Table of density, band gap, minimum optical phonon frequency and longitudinal speed of sound for crystals of space group I-4m2

Listed are 17 crystals of space group I-4m2 with their density, band gap, minimum optical phonon frequency and longitudinal speed of sound, all calculated with PBE as implemented in VASP.

```json
[
  {"crystal": "Si4GeC5", "density (g/cm³)": 3.759, "band gap (eV)": 1.398, "min. optical phonon at Γ (cm⁻¹)": 183.51, "longitudinal speed of sound (km/s)": 10.835},
  {"crystal": "TiSi4C5", "density (g/cm³)": 3.314, "band gap (eV)": 1.004, "min. optical phonon at Γ (cm⁻¹)": 153.40, "longitudinal speed of sound (km/s)": 10.181},
  {"crystal": "ScNbSi2O8", "density (g/cm³)": 4.184, "band gap (eV)": 2.855, "min. optical phonon at Γ (cm⁻¹)": 139.10, "longitudinal speed of sound (km/s)": 9.031},
  {"crystal": "YNbSi2O8", "density (g/cm³)": 4.476, "band gap (eV)": 2.626, "min. optical phonon at Γ (cm⁻¹)": 120.89, "longitudinal speed of sound (km/s)": 8.332},
  {"crystal": "Zr2TiSiO8", "density (g/cm³)": 4.498, "band gap (eV)": 3.505, "min. optical phonon at Γ (cm⁻¹)": 119.62, "longitudinal speed of sound (km/s)": 8.028},
  {"crystal": "LaNbSi2O8", "density (g/cm³)": 4.748, "band gap (eV)": 2.296, "min. optical phonon at Γ (cm⁻¹)": 95.78, "longitudinal speed of sound (km/s)": 7.265},
  {"crystal": "TiSnO4", "density (g/cm³)": 4.880, "band gap (eV)": 2.323, "min. optical phonon at Γ (cm⁻¹)": 72.66, "longitudinal speed of sound (km/s)": 6.812},
  {"crystal": "Al2GaAs2P", "density (g/cm³)": 3.719, "band gap (eV)": 1.304, "min. optical phonon at Γ (cm⁻¹)": 82.78, "longitudinal speed of sound (km/s)": 5.845},
  {"crystal": "ZrPtRuSi2", "density (g/cm³)": 9.328, "band gap (eV)": 0.000, "min. optical phonon at Γ (cm⁻¹)": 103.50, "longitudinal speed of sound (km/s)": 5.828},
  {"crystal": "Zn4CdS5", "density (g/cm³)": 4.171, "band gap (eV)": 1.695, "min. optical phonon at Γ (cm⁻¹)": 33.99, "longitudinal speed of sound (km/s)": 4.988},
  {"crystal": "Ga2TlP3", "density (g/cm³)": 5.222, "band gap (eV)": 0.332, "min. optical phonon at Γ (cm⁻¹)": 51.20, "longitudinal speed of sound (km/s)": 4.744},
  {"crystal": "AlIn2As2P", "density (g/cm³)": 4.590, "band gap (eV)": 0.445, "min. optical phonon at Γ (cm⁻¹)": 57.79, "longitudinal speed of sound (km/s)": 4.676},
  {"crystal": "Ga3BiP2", "density (g/cm³)": 5.410, "band gap (eV)": 0.000, "min. optical phonon at Γ (cm⁻¹)": 42.41, "longitudinal speed of sound (km/s)": 4.275},
  {"crystal": "In3As2P", "density (g/cm³)": 5.093, "band gap (eV)": 0.000, "min. optical phonon at Γ (cm⁻¹)": 49.86, "longitudinal speed of sound (km/s)": 4.143},
  {"crystal": "AlGa4Sb5", "density (g/cm³)": 5.046, "band gap (eV)": 0.000, "min. optical phonon at Γ (cm⁻¹)": 39.33, "longitudinal speed of sound (km/s)": 4.065},
  {"crystal": "Be2HgTe2Se", "density (g/cm³)": 6.143, "band gap (eV)": 0.671, "min. optical phonon at Γ (cm⁻¹)": 31.98, "longitudinal speed of sound (km/s)": 3.791},
  {"crystal": "Hg5Te3Se2", "density (g/cm³)": 7.448, "band gap (eV)": 0.000, "min. optical phonon at Γ (cm⁻¹)": 14.95, "longitudinal speed of sound (km/s)": 2.695}
]
```

A higher longitudinal speed of sound generally goes with a higher minimum optical phonon frequency across these crystals. Compare Zn4CdS5 with In3As2P: the longitudinal speed of sound is 4.988 km/s against 4.143 km/s, while the minimum optical phonon frequency is 33.99 cm⁻¹ against 49.86 cm⁻¹, so the minimum optical phonon frequency of Zn4CdS5 is lower despite its higher longitudinal speed of sound.

The same deviation occurs for TiSnO4 and ZrPtRuSi2. With a longitudinal speed of sound of 6.812 km/s against 5.828 km/s, TiSnO4 has the higher longitudinal speed of sound, while its minimum optical phonon frequency (72.66 cm⁻¹) is lower than that of ZrPtRuSi2 (103.50 cm⁻¹). Si4GeC5 has the highest longitudinal speed of sound in the table (10.835 km/s), and Hg5Te3Se2 has the lowest longitudinal speed of sound (2.695 km/s).

The calculations cover crystals that may never have been made. They do not show which of them can be prepared.